Below are 10 films with (11-20) faces with their band gap and electron affinity. Each value was computed in Quantum ESPRESSO at the PBE level.

```
crystal           crystal structure                    film  band gap (eV)  electron affinity (eV)
LiHF2(11-20)                   R-3m                   7.6 Å          7.332                    1.30
BN(11-20)                  wurtzite                  12.8 Å          4.067                    2.68
InBP2(11-20)                      –   7 Å, P at the surface          0.598                    4.24
Al2AsP(11-20)                  P3m1                  11.9 Å          1.601                    3.87
AlGaSbP(11-20)                 P3m1                   4.1 Å          1.610                    3.82
BaCd2TeC(11-20)                P3m1                   6.6 Å          0.744                    3.40
Al2GaP3(11-20)                 P3m1                   5.8 Å          0.506                    5.08
Cs2O(11-20)                       –  8 Å, Cs at the surface          0.591                    1.43
HfAl2CdO6(11-20)              P-3m1                   5.1 Å          2.419                    3.26
Ga2AsN(11-20)                  P3m1                   5.4 Å          0.505                    4.55
```

The electron affinity is largest for Al2GaP3(11-20) and smallest for LiHF2(11-20). The two values are 5.08 eV and 1.30 eV. A larger electron affinity usually goes with a smaller band gap in this table. Not all pairs follow the trend. AlGaSbP(11-20) has a larger electron affinity than Cs2O(11-20) (3.82 eV vs. 1.43 eV). Its band gap is larger, though: 1.610 eV vs. 0.591 eV.